### Results for point defects in crystals that contain silicon: maximum shift of a host atom and outward shift of the neighbours

The table lists the maximum shift of a host atom and outward shift of the neighbours of 11 point defects in crystals that contain silicon, which we calculate with PET-OMat-S in UPET.

```
crystal   crystal structure                                                              defect  max. shift of a host atom (Å)  mean outward shift of neighbours (Å)
TaSiC2               P6_3mc                                 Si-on-Ta antisite, cell of 32 atoms                           0.22                                 -0.17
SiC                wurtzite                                  C-on-Si antisite, cell of 48 atoms                           0.22                                 -0.22
CoNi3Si8              Pm-3m                                 Ni-on-Si antisite, cell of 24 atoms                           0.10                                  0.09
Si2GeC                P-4m2  C vacancy, −1% biaxial strain in the (001) plane, cell of 31 atoms                           0.33                                 -0.22
Si3Ge3N8                 R3                 N vacancy (next to 2 Ge and 1 Si), cell of 27 atoms                           0.17                                 -0.06
Si7Ge5                   Cm                          Si vacancy (site 6 of 7), cell of 35 atoms                           0.37                                 -0.26
SiGe6                  R-3m                                        Si vacancy, cell of 55 atoms                           1.83                                 -0.53
SiGe7                  P3m1                   Si-on-Ge antisite (site 3 of 7), cell of 72 atoms                           0.05                                 -0.04
Si7Ge                  C2/m                          Si vacancy (site 2 of 5), cell of 31 atoms                           0.44                                 -0.31
Ge2SiN4                  Pm                           N vacancy (site 2 of 8), cell of 41 atoms                           0.17                                 -0.08
W2MoSi6                Fmmm           Si vacancy (next to 3 Mo, 5 Si and 2 W), cell of 26 atoms                           0.11                                  0.01
```

Crystals with a larger outward shift of the neighbours mostly have a smaller maximum shift of a host atom. The Ni-on-Si antisite in CoNi3Si8 departs from this tendency. Its outward shift of the neighbours is larger than that of the Si-on-Ge antisite in SiGe7 (0.09 Å against -0.04 Å), but its maximum shift of a host atom is larger (0.10 Å against 0.05 Å). The Ni-on-Si antisite in CoNi3Si8 has the largest outward shift of the neighbours in the table (0.09 Å), and the Si vacancy in SiGe6 has the smallest outward shift of the neighbours (-0.53 Å).